## Results for point defects in crystals that contain tin: distance to the site's neighbours, density of states near the Fermi level and change in volume per atom

The calculations used PBEsol as implemented in the unnamed code. They were carried out for 9 point defects in crystals that contain tin. The table gives the resulting distance to the site's neighbours, density of states near the Fermi level and change in volume per atom.

| crystal | crystal structure | defect | mean distance to neighbours (Å) | DOS within 0.4 eV of the Fermi level (states/eV per atom) | change in volume (%) |
|---|---|---|---|---|---|
| MoSn3O8 | Cmmm | 3.12% P | 2.4110 | 0.241 | 2.70 |
| La5Sn3O | I4/mcm | S-doped, cell of 36 atoms | 2.6616 | 0.868 | 1.28 |
| SiGe4Sn5 | R3m | Sb-doped, cell of 30 atoms | 2.8184 | 0.151 | 0.74 |
| SiGe6Sn | R3m | Al-doped, cell of 32 atoms | 2.4535 | 0.127 | 0.15 |
| SiSn | R3m | 5% Sb | 2.8079 | 0.140 | 0.12 |
| TaSi2SnC2 | Imm2 | 10% N | 1.8891 | 0.295 | -0.74 |
| Ni3Au3Sn2 | R-3m | 16.7% Zn | 2.6092 | 0.461 | -1.99 |
| In3Au4Sn3 | P3m1 | 25% Pt | 2.7639 | 0.348 | -2.65 |
| Si2Sn | C2/m | 25% As | 2.6173 | 0.279 | -3.01 |

The largest change in volume per atom in the table belongs to MoSn3O8 with 3.12% P, with 2.70 %. The smallest belongs to Si2Sn with 25% As, with -3.01 %. In this table, the change in volume per atom does not follow the density of states near the Fermi level in any clear way.